Elastic constant C44 and Debye temperature of crystals of space group I4/mmm that contain indium from calculation

For 9 crystals of space group I4/mmm that contain indium, the elastic constant C44 and Debye temperature given in the table were obtained from MACE-MPA-0 calculations performed with MACE 0.3.16.

| crystal | C44 (GPa) | elastic Debye temperature (K) |
|---|---|---|
| Ti2InCu | 89.5 | 324 |
| Y2Al5In | 58.0 | 409 |
| Y2Ga5In | 44.6 | 291 |
| Ba3In2O6 | 35.4 | 301 |
| InAu2 | 16.3 | 133 |
| InNiSn | 13.2 | 207 |
| La4InTe3 | 10.9 | 194 |
| NaIn2 | 10.9 | 147 |
| In3Te2S | 10.5 | 168 |

The elastic constant C44 and the Debye temperature tend to increase together, so that crystals whose elastic constant C44 is higher mostly show a higher Debye temperature. This trend does not hold for every pair, however. Of InAu2 and La4InTe3, InAu2 has the higher elastic constant C44 (16.3 GPa against 10.9 GPa), yet its Debye temperature (133 K) is lower than that of La4InTe3 (194 K).